Computed volume per atom, density and band gap across crystals that contain zinc

For 13 crystals that contain zinc, we calculated the volume per atom, density and band gap with PBE as implemented in VASP 6.6.1.

```
crystal        structure  volume per atom (Å³)  density (g/cm³)  band gap (eV)
Li3Zn2SbO6          C2/m                10.017            5.102            2.5
SrZnPdSi2          I-4m2                18.821            5.569            0.0
ZnCuO2               R3m                12.062            5.539            0.0
Zn3CdS4            P-43m                21.560            4.205            1.7
Zn3Cu           P6_3/mmc                13.838            7.790            0.0
ZnCd2HgTe2Se2         Pm                31.436            5.968            0.0
Zn3Hg3TeS5          P3m1                24.998            6.011            0.0
ZnPb3Te3Se           R3m                40.265            5.922            0.6
ZnCdTe2             R-3m                26.340            6.824            0.0
ZnCd5S6             C2/m                20.543            5.522            0.6
Zn3CdTeS3           Pmm2                23.785            4.646            0.9
Zn3CuO4             P3m1                12.257            5.481            0.0
ZnAu2Sb2          I4/mmm                23.468            9.946            0.0
```

A higher density generally goes with a smaller band gap, although not in every case. The tendency does not hold for ZnPb3Te3Se and Zn3CuO4. Although ZnPb3Te3Se has a higher density, 5.922 g/cm³ compared with 5.481 g/cm³, its band gap of 0.6 eV is larger than the 0.0 eV of Zn3CuO4. Of all crystals listed, ZnAu2Sb2 has the highest density (9.946 g/cm³), while Zn3CdS4 has the lowest density (4.205 g/cm³).